# Calculated minimum optical phonon frequency, maximum zone-centre phonon frequency without LO shift and density of states near the Fermi level for crystals that contain titanium

Below are minimum optical phonon frequency, maximum zone-centre phonon frequency without LO shift and density of states near the Fermi level of 10 crystals that contain titanium. We calculated them with the unnamed code at the r2SCAN level. The column for mean atomic mass comes from the formula alone.

```
crystal   structure  min. optical phonon at Γ (cm⁻¹)  max. phonon at Γ, no LO shift (cm⁻¹)  DOS within 0.2 eV of the Fermi level (states/eV per atom)  mean atomic mass (u)
Li4TiNb3      Im-3m                               38                                   478                                                       0.50                 44.29
TiS2         rutile                               52                                   404                                                       0.08                 37.33
Ti3NbGe2       I4mm                              117                                   362                                                       0.74                 63.63
Ti3SiN2        Amm2                              122                                   675                                                       0.56                 33.28
TiAl2Rh       P-6m2                              136                                   348                                                       0.74                 51.19
Ti2AlRu      P4/mmm                              171                                   329                                                       0.87                 55.95
Ti3CN2        P-3m1                              172                                   659                                                       0.38                 30.60
TiSi           Pnma                              174                                   464                                                       0.28                 37.98
TiMo3          P2/m                              189                                   276                                                       0.78                 83.93
Li2TiAl     Heusler                              242                                   478                                                       0.55                 22.18
```

The density of states near the Fermi level tends to follow the mean atomic mass. Higher values of one mostly come with higher values of the other. Compare TiS2 (mean atomic mass 37.33 u, density of states near the Fermi level 0.08 states/eV per atom) with Li2TiAl (mean atomic mass 22.18 u, density of states near the Fermi level 0.55 states/eV per atom). Here the crystal with the higher mean atomic mass has the lower density of states near the Fermi level.